Computed density and mean nearest-neighbour distance for crystals that contain tin

We calculated the density and mean nearest-neighbour distance of 8 crystals that contain tin with PBEsol, using VASP, and list them in the following table.

```
crystal	density (g/cm³)	mean nearest-neighbour distance (Å)
In2AuSn2Sb (R3m)	8.071	2.901
In3Au2Sn (R3m)	10.022	2.832
Cu3Au3Sn2 (Amm2)	12.800	2.661
ZrCo6Ge5Sn (P-6m2)	8.948	2.447
Mn2GaCo4Sn (R-3m)	9.227	2.426
ZrSnO4 (Pmm2)	6.055	2.078
InSnO4 (I-4m2)	5.694	2.067
TiSi2SnO8 (P-4m2)	2.259	1.658
```

In most cases, the larger the mean nearest-neighbour distance, the higher the density. Compared with Cu3Au3Sn2, In2AuSn2Sb has a larger mean nearest-neighbour distance (2.901 Å versus 2.661 Å) and yet a lower density (8.071 g/cm³ versus 12.800 g/cm³). Grouping the crystals by whether they contain oxygen gives a mean density of 4.669 g/cm³ for the 3 that do and 9.814 g/cm³ for the others. TiSi2SnO8 sits at the bottom of the density range with 2.259 g/cm³, and Cu3Au3Sn2 at the top with 12.800 g/cm³.